## Films that contain germanium, computed work function and density of states near the Fermi level

For 9 films that contain germanium, the work function and density of states near the Fermi level were calculated in CP2K 2026.2 with LDA. The results are tabulated here. The structures used here were first relaxed with r2SCAN.

| crystal | crystal structure | film | work function (eV) | DOS within 0.2 eV of the Fermi level (states/eV per atom) |
|---|---|---|---|---|
| Si3Ge3Sn2C2(11-20) | R3m | 5.6 Å | 4.82 | 0.37 |
| CoNiGe2(010) | Pmc2_1 | 11.7 Å | 4.47 | 0.39 |
| Ni2SiGe(001) | P2_1/m | 11.3 Å | 4.44 | 0.43 |
| ScAgGe(10-10) | P-62m | 7.9 Å | 3.96 | 0.55 |
| NiGe(001) | Pnma | 5.7 Å | 4.35 | 0.55 |
| CoNiSiGe(110) | Pmm2 | 8.9 Å | 4.90 | 0.64 |
| Sc5GeTe4(110) | I4/m | 12.9 Å | 3.63 | 0.68 |
| Zr6GeBi2(10-10) | P-62m | 19.8 Å | 4.05 | 0.69 |
| CaNiGe(100) | P4/nmm | 10.3 Å | 3.33 | 0.81 |

In most cases, the work function is smaller where the density of states near the Fermi level is higher. One case against the trend: for CoNiSiGe(110) the density of states near the Fermi level is 0.64 states/eV per atom and the work function is 4.90 eV, for Ni2SiGe(001) the density of states near the Fermi level is 0.43 states/eV per atom and the work function is 4.44 eV. The higher density of states near the Fermi level here comes with the larger work function. Of the listed crystals, 3 contain silicon. Their mean density of states near the Fermi level is 0.48 states/eV per atom, against 0.61 states/eV per atom for the remainder.